Films that contain arsenic: mean nearest-neighbour distance and band gap

GPAW 26.7.0 calculations with PBE supplied the mean nearest-neighbour distance and band gap of the 10 films that contain arsenic tabulated below.

<table>
<tr><th>crystal</th><th>crystal structure</th><th>film</th><th>mean nearest-neighbour distance (Å)</th><th>band gap (eV)</th></tr>
<tr><td>Ni2AsI(11-20)</td><td>P-6m2</td><td>3.7 Å</td><td>2.3937</td><td>0.000</td></tr>
<tr><td>TaNbAsP(010)</td><td>Imm2</td><td>6.9 Å</td><td>2.5203</td><td>0.000</td></tr>
<tr><td>LiFeAs(100)</td><td>P4/nmm</td><td>5.7 Å</td><td>2.4253</td><td>0.000</td></tr>
<tr><td>Nb2AsP(100)</td><td>Imm2</td><td>10.2 Å</td><td>2.5054</td><td>0.000</td></tr>
<tr><td>MgCuAs(001)</td><td>P4/nmm</td><td>12.6 Å</td><td>2.6347</td><td>0.000</td></tr>
<tr><td>Ba2ScAsC(11-20)</td><td>P-6m2</td><td>4.2 Å</td><td>2.6642</td><td>0.000</td></tr>
<tr><td>AlGa2Sb2As(11-20)</td><td>P3m1</td><td>8.6 Å</td><td>2.5766</td><td>0.854</td></tr>
<tr><td>AlGa3InAs5(010)</td><td>Cm</td><td>8.3 Å</td><td>2.4935</td><td>1.141</td></tr>
<tr><td>AlAs(10-10)</td><td>wurtzite</td><td>7.0 Å</td><td>2.4288</td><td>1.621</td></tr>
<tr><td>Na3AsS4(001)</td><td>P-42_1c</td><td>14.4 Å</td><td>2.4568</td><td>1.719</td></tr>
</table>

Between Ni2AsI(11-20), at 2.3937 Å, and Ba2ScAsC(11-20), at 2.6642 Å, lie all other mean nearest-neighbour distances of the table. No clear relation between band gap and mean nearest-neighbour distance appears in this table.